The bulk modulus and effective hole mass in the following table were computed in Quantum ESPRESSO 7.5 with PBE, for 7 crystals that contain silver.

| crystal | structure | bulk modulus (GPa) | hole mass (mₑ) |
|---|---|---|---|
| Li4AgCl5 | I4/mmm | 32.39 | 0.60 |
| K4Ag2AsP | Amm2 | 20.93 | 1.71 |
| Al2CuAgS4 | I-4 | 72.05 | 0.87 |
| Li7AgAuN3 | R3m | 64.50 | 1.53 |
| K4Ag2SbAs | Amm2 | 18.18 | 1.47 |
| K4AgAuSb2 | C2/m | 17.25 | 1.22 |
| CuAgCl2 | R3m | 37.40 | 0.82 |

In this table, the bulk modulus and the effective hole mass are not related in any clear way.